# Calculated substitution energy and distance to the site's neighbours for sulfur-doped crystals

All values of substitution energy and distance to the site's neighbours in this table come from r2SCAN+D3(BJ) calculations performed with the unnamed plane-wave code on 17 sulfur-doped crystals.

<table>
<tr><th>crystal</th><th>crystal structure</th><th>defect</th><th>substitution energy (eV)</th><th>mean distance to neighbours (Å)</th></tr>
<tr><td>MgAl2O4</td><td>Cmcm</td><td>S-doped, cell of 70 atoms</td><td>6.14</td><td>2.1904</td></tr>
<tr><td>BN</td><td>–</td><td>S-doped, sheet, cell of 32 atoms</td><td>4.91</td><td>1.9039</td></tr>
<tr><td>NbGaO4</td><td>C2/m</td><td>S-doped, cell of 36 atoms</td><td>4.13</td><td>2.2487</td></tr>
<tr><td>ScAlGa4N6</td><td>Cm</td><td>S-doped, cell of 36 atoms</td><td>3.17</td><td>2.3226</td></tr>
<tr><td>Ga3AlN4</td><td>P3m1</td><td>S-doped, cell of 32 atoms</td><td>2.90</td><td>2.2714</td></tr>
<tr><td>MgSiN2</td><td>P3m1</td><td>S-doped, cell of 36 atoms</td><td>2.48</td><td>2.3011</td></tr>
<tr><td>Ba2IrO4</td><td>I4/mmm</td><td>S-doped, cell of 35 atoms</td><td>2.01</td><td>2.3177</td></tr>
<tr><td>SbAs3Te6</td><td>P2_1/m</td><td>S-doped, cell of 40 atoms</td><td>1.30</td><td>2.6420</td></tr>
<tr><td>Al3CuP2Se2</td><td>P-4m2</td><td>S-doped, cell of 32 atoms</td><td>0.51</td><td>2.4213</td></tr>
<tr><td>Ti8C5</td><td>R-3m</td><td>S-doped, cell of 26 atoms</td><td>-0.05</td><td>2.2664</td></tr>
<tr><td>Pt5Te2Se8</td><td>C2/m</td><td>S-doped, cell of 30 atoms</td><td>-0.07</td><td>2.4254</td></tr>
<tr><td>Sb8Te3</td><td>C2/m</td><td>S-doped, cell of 33 atoms</td><td>-0.09</td><td>3.0202</td></tr>
<tr><td>Bi2Te3</td><td>R-3m</td><td>S-doped, cell of 35 atoms</td><td>-0.15</td><td>2.7592</td></tr>
<tr><td>InSe</td><td>P6_3/mmc</td><td>S-doped, cell of 32 atoms</td><td>-0.17</td><td>2.5433</td></tr>
<tr><td>CdSe</td><td>rock salt</td><td>S-doped, cell of 54 atoms</td><td>-0.22</td><td>2.7612</td></tr>
<tr><td>Cu2ZnSnSe4</td><td>I-4</td><td>S-doped, cell of 40 atoms</td><td>-0.32</td><td>2.3345</td></tr>
<tr><td>HfTe2</td><td>CdI2 type</td><td>S-doped, cell of 27 atoms</td><td>-1.24</td><td>2.5392</td></tr>
</table>

Crystals with a higher substitution energy tend to have a smaller distance to the site's neighbours. Compared with S-doped Cu2ZnSnSe4, S-doped SbAs3Te6 has a higher substitution energy (1.30 eV vs. -0.32 eV) and still a larger distance to the site's neighbours (2.6420 Å vs. 2.3345 Å), contrary to the trend. A mean distance to the site's neighbours of 2.6772 Å is found for the 5 entries that contain tellurium, while the remaining entries give 2.3235 Å. Defect energies are for neutral defects, with atoms exchanged with the pure elements.